### Computed minimum direct gap and ionisation energy of films that contain aluminium

The table lists the minimum direct gap and ionisation energy of 17 films that contain aluminium, calculated with LAK in VASP. The crystal structures come from an earlier relaxation with PBE.

| crystal | crystal structure | film | minimum direct gap (eV) | ionisation energy (eV) |
|---|---|---|---|---|
| Al2AsP(11-20) | P3m1 | 5.9 Å | 1.8 | 5.9 |
| Al2BiAs(11-20) | P3m1 | 8.6 Å | 1.5 | 4.8 |
| AlB2N3(100) | Imm2 | 4.1 Å | 1.9 | 5.7 |
| AlN(11-20) | wurtzite | 11.0 Å | 3.5 | 6.1 |
| Al2GaSb3(11-20) | P3m1 | 8.8 Å | 1.5 | 4.9 |
| Al2SbAs(11-20) | R3m | 12.7 Å | 1.7 | 5.2 |
| AlBAs2(11-20) | – | 9 Å, As at the surface | 1.2 | 5.2 |
| Al2Ga3N5(110) | – | 8 Å, Al at the surface | 2.4 | 5.6 |
| GaAlN2(11-20) | P3m1 | 9.5 Å | 2.8 | 6.1 |
| AlAs(110) | zinc blende | 22.3 Å | 2.1 | 5.7 |
| Al4InAs2P3(11-20) | R3m | 8.0 Å | 2.1 | 5.9 |
| Al2SbP(11-20) | R3m | 12.4 Å | 1.6 | 5.1 |
| Al5SbAs3P(11-20) | R3m | 8.2 Å | 1.7 | 5.4 |
| Al2O3(10-11) | R-3c | 6.0 Å | 5.8 | 8.6 |
| AlP(10-10) | wurtzite | 6.7 Å | 2.9 | 6.1 |
| AlGa2As3(100) | I-4m2 | 6.1 Å | 1.2 | 5.4 |
| AlSb(110) | zinc blende | 13.2 Å | 1.7 | 5.0 |

The minimum direct gap and the ionisation energy mostly increase together across the table. AlSb(110) and AlGa2As3(100) go the other way. AlSb(110) has the larger minimum direct gap, 1.7 eV against 1.2 eV, and still its ionisation energy is lower, 5.0 eV against 5.4 eV. The 8 crystals that contain arsenic have a mean minimum direct gap of 1.7 eV, the others 2.7 eV.